## Computed formation energy, density and mean nearest-neighbour distance for crystals that contain titanium

For 14 crystals that contain titanium, the formation energy, density and mean nearest-neighbour distance were calculated with PBEsol in GPAW and are given in the table. The mean atomic mass is given by the composition and needs no calculation.

```
crystal,formation energy (eV/atom),density (g/cm³),mean nearest-neighbour distance (Å),mean atomic mass (u)
Zr2HfTi3Al2Ni (Amm2),-0.281,6.446,2.6659,68.6
BaTiB2O6 (R-3),-2.862,4.203,1.5716,30.3
RbTiAgO3 (C2/c),-1.974,4.941,2.0401,48.2
HfTiCN (R3m),-1.430,9.695,2.1896,63.1
RbNaTiO3 (C2/c),-2.474,3.813,2.0889,34.1
ZrTiVN3 (P-3m1),-1.612,6.523,2.1231,38.7
SrCaTiSnO6 (I-4),-2.757,5.332,2.0733,39.0
Ti2SiGe (Pmn2_1),-0.748,5.403,2.5121,49.1
TiTaZnPt (P4mm),-0.319,13.014,2.7332,122.3
TiTaNbN3 (C2/m),-1.416,9.956,2.1371,60.6
Ti7NbC4 (R3m),-0.683,5.023,2.0928,39.7
HfTi2Ni2Si3 (Pm),-0.510,6.949,2.3746,59.5
Ti2Ta2Si3Ge (Pmm2),-0.435,8.391,2.5574,76.8
TiNi2PtSi8 (Cmmm),-0.349,5.556,2.3720,48.8
```

The highest density in the table belongs to TiTaZnPt, at 13.014 g/cm³, and the lowest to RbNaTiO3, at 3.813 g/cm³. A higher mean atomic mass mostly goes with a higher density in this table. RbTiAgO3 and ZrTiVN3 are one exception to this tendency: RbTiAgO3 has the higher mean atomic mass (48.2 u against 38.7 u), yet its density is lower (4.941 g/cm³ against 6.523 g/cm³). The mean atomic mass of RbTiAgO3 is higher than that of ZrTiVN3. Even so, RbTiAgO3 has the lower density. The reason is the volume per atom, which is 16.2 Å³ for RbTiAgO3 and 9.8 Å³ for ZrTiVN3. This difference in volume outweighs the difference in mass.